**Calculated work function, mean nearest-neighbour distance and density of states near the Fermi level of films that contain scandium**

The table below lists the calculated work function, mean nearest-neighbour distance and density of states near the Fermi level of 12 films that contain scandium. All values were obtained with PBEsol in GPAW.

| crystal | crystal structure | film | work function (eV) | mean nearest-neighbour distance (Å) | DOS within 0.2 eV of the Fermi level (states/eV per atom) |
|---|---|---|---|---|---|
| Sc5In5Sb4N6(11-20) | – | 8 Å, Sb at the surface | 4.192 | 2.326 | 0.3 |
| Sc5In5P4N6(11-20) | – | 8 Å, P at the surface | 3.906 | 2.255 | 0.4 |
| Y2Sc3B5C5(11-20) | – | 7 Å, Y at the surface | 2.603 | 1.887 | 0.4 |
| ScGe(001) | Cmcm | 16.8 Å | 3.727 | 2.653 | 0.5 |
| LiScAg2(110) | – | 10 Å, Li at the surface | 3.444 | 2.798 | 0.6 |
| ScVB2(100) | Pmn2_1 | 4.6 Å | 3.571 | 1.992 | 0.6 |
| ScSe(001) | rock salt | 13.5 Å | 3.203 | 2.648 | 0.6 |
| ScSn3(0001) | P6_3/mmc | 11.3 Å | 3.898 | 3.091 | 0.7 |
| MgScGe2(010) | Amm2 | 6.1 Å | 4.069 | 2.634 | 0.8 |
| ScTe(10-10) | NiAs type | 3.5 Å | 3.772 | 2.881 | 1.0 |
| ScAg(110) | CsCl type | 9.6 Å | 3.669 | 2.828 | 1.1 |
| ScHfSi(11-20) | P6_3/mmc | 4.7 Å | 3.295 | 2.828 | 1.2 |

The mean nearest-neighbour distance ranges from 1.887 Å for Y2Sc3B5C5(11-20) up to 3.091 Å for ScSn3(0001). The mean nearest-neighbour distance and the density of states near the Fermi level largely move together, so a larger mean nearest-neighbour distance mostly comes with a higher density of states near the Fermi level. The trend does not hold for LiScAg2(110) and MgScGe2(010). Although the mean nearest-neighbour distance of LiScAg2(110), 2.798 Å, is larger than that of MgScGe2(010), 2.634 Å, its density of states near the Fermi level is lower, at 0.6 states/eV per atom against 0.8 states/eV per atom. The same kind of exception also appears for ScSn3(0001) and ScAg(110), where the larger mean nearest-neighbour distance belongs to ScSn3(0001) (3.091 Å against 2.828 Å) and yet the density of states near the Fermi level of ScSn3(0001) is lower, at 0.7 states/eV per atom compared with 1.1 states/eV per atom for ScAg(110). LiScAg2(110) and ScAg(110) have nearly the same mean nearest-neighbour distance (2.798 Å and 2.828 Å), but their density of states near the Fermi level differs clearly, at 0.6 states/eV per atom and 1.1 states/eV per atom.